## Calculated density and band gap of crystals that contain tin

For this exercise we take 8 crystals that contain tin and tabulate their density and band gap. Every value was calculated with PBE, using Quantum ESPRESSO 7.5.

| crystal | structure | density (g/cm³) | band gap (eV) |
|---|---|---|---|
| HfSi2SnO8 | Pmmm | 6.3 | 1.754 |
| SnBi4 | I4/mmm | 10.1 | 0.000 |
| WSnO4 | P4/mmm | 9.4 | 0.000 |
| SnPbTe2 | R-3m | 7.1 | 0.398 |
| HfSnS4 | Imma | 4.9 | 0.321 |
| MgSnO2 | P3m1 | 4.5 | 0.296 |
| Cs2SnI6 | Fm-3m | 4.4 | 0.254 |
| Ge3SnO8 | Immm | 6.1 | 0.923 |

Of all the crystals listed, SnBi4 has the highest density (10.1 g/cm³) and Cs2SnI6 the lowest (4.4 g/cm³). Setting the band gap against the density, we find no consistent pattern in these crystals.

As a rule, PBE gives band gaps that are smaller than those measured.